Calculated shear modulus, mean nearest-neighbour distance and transverse speed of sound for a set of crystals that contain antimony

VASP 6.6.1 calculations with PBEsol give the shear modulus, mean nearest-neighbour distance and transverse speed of sound of the 9 crystals that contain antimony listed here. The mean atomic mass requires no calculation beyond the formula.

| crystal | structure | mean atomic mass (u) | shear modulus (GPa) | mean nearest-neighbour distance (Å) | transverse speed of sound (km/s) |
|---|---|---|---|---|---|
| NaCdSb | P4/nmm | 85.72 | 13 | 3.02 | 1.54 |
| NaSbSe2 | R-3m | 75.67 | 23 | 2.90 | 2.16 |
| GaInSbAs | Pmm2 | 95.31 | 28 | 2.58 | 2.23 |
| Al3SbAs2 | Cmcm | 58.76 | 31 | 2.62 | 2.49 |
| La2SbP | P4/mmm | 107.64 | 37 | 3.11 | 2.51 |
| PdSbS | P2_13 | 86.75 | 39 | 2.51 | 2.29 |
| Sr2CaSbN | P4/mmm | 70.22 | 44 | 2.70 | 3.10 |
| Sc2SbAs | P4/mmm | 71.65 | 45 | 2.81 | 2.91 |
| Sc2PdPtSb2 | P-4m2 | 105.82 | 55 | 2.72 | 2.56 |

Sc2PdPtSb2 has the highest shear modulus (55 GPa), NaCdSb the lowest (13 GPa). Crystals with a higher shear modulus mostly have a higher transverse speed of sound as well. The trend does not hold for Sc2PdPtSb2 and Sr2CaSbN: with a higher shear modulus (55 GPa against 44 GPa), Sc2PdPtSb2 has a lower transverse speed of sound (2.56 km/s against 3.10 km/s).